For 10 crystals of four elements, the effective electron mass, effective hole mass and mean nearest-neighbour distance were calculated with PBEsol using GPAW. The results are collected in the following table.

| crystal | structure | electron mass (mₑ) | hole mass (mₑ) | mean nearest-neighbour distance (Å) |
|---|---|---|---|---|
| KAsCO | R3m | 0.659 | 1.34 | 1.76 |
| HfSi2GeO8 | Imm2 | 0.371 | 1.55 | 1.81 |
| ZrSnPb2O6 | I4mm | 0.319 | 0.65 | 2.13 |
| Li3NbTeS3 | R3m | 1.703 | 1.78 | 2.38 |
| Al4Sb2AsP | P3m1 | 0.211 | 0.26 | 2.50 |
| CsK3SeS5 | Cm | 0.606 | 2.19 | 2.58 |
| BaCdPF | P4/nmm | 0.272 | 0.43 | 2.65 |
| MgZnHgTe3 | Imm2 | 0.071 | 0.17 | 2.72 |
| CsCdBrCl2 | P4/mmm | 0.209 | 0.49 | 2.85 |
| Na2AgSbBr6 | Fm-3m | 0.262 | 0.28 | 2.95 |

Crystals with a larger mean nearest-neighbour distance tend to have a smaller effective electron mass, although the relation is not strict. One departure from the trend concerns Li3NbTeS3 and HfSi2GeO8. With a mean nearest-neighbour distance of 2.38 Å, Li3NbTeS3 lies above HfSi2GeO8 at 1.81 Å, but its effective electron mass, 1.703 mₑ, is larger than that of HfSi2GeO8, 0.371 mₑ. The largest mean nearest-neighbour distance in the table belongs to Na2AgSbBr6 (2.95 Å), the smallest to KAsCO (1.76 Å). The calculations give no indication of whether each of these crystals can be produced. Some of them have so far been described only in theory.